## Results for crystals that contain lead: mean nearest-neighbour distance and density

For 8 crystals that contain lead, the table lists mean nearest-neighbour distance and density. These are calculated values, obtained with PBEsol+SOC in VASP. Unlike the other values, the mean atomic mass does not depend on the calculations, only on the formula.

| crystal | mean nearest-neighbour distance (Å) | mean atomic mass (u) | density (g/cm³) |
|---|---|---|---|
| PbTe (rock salt) | 3.22 | 167.4 | 8.35 |
| SnPb (I-4m2) | 3.12 | 163.0 | 9.25 |
| PbSe (rock salt) | 3.04 | 143.1 | 8.44 |
| Sn3Pb (I-42d) | 3.03 | 140.8 | 8.30 |
| SnPbSe2 (R-3m) | 2.99 | 121.0 | 7.39 |
| LiRuPb2 (Heusler) | 2.90 | 130.6 | 11.60 |
| ZnPbTe2 (P-4m2) | 2.77 | 131.9 | 6.08 |
| Ge3Pb (P-4m2) | 2.57 | 106.3 | 6.44 |

In most cases a higher mean atomic mass goes with a larger mean nearest-neighbour distance, although there are exceptions. ZnPbTe2 goes against this: its mean atomic mass is higher than that of SnPbSe2 (131.9 u against 121.0 u), yet its mean nearest-neighbour distance is smaller (2.77 Å against 2.99 Å). The mean nearest-neighbour distance ranges from 2.57 Å for Ge3Pb up to 3.22 Å for PbTe.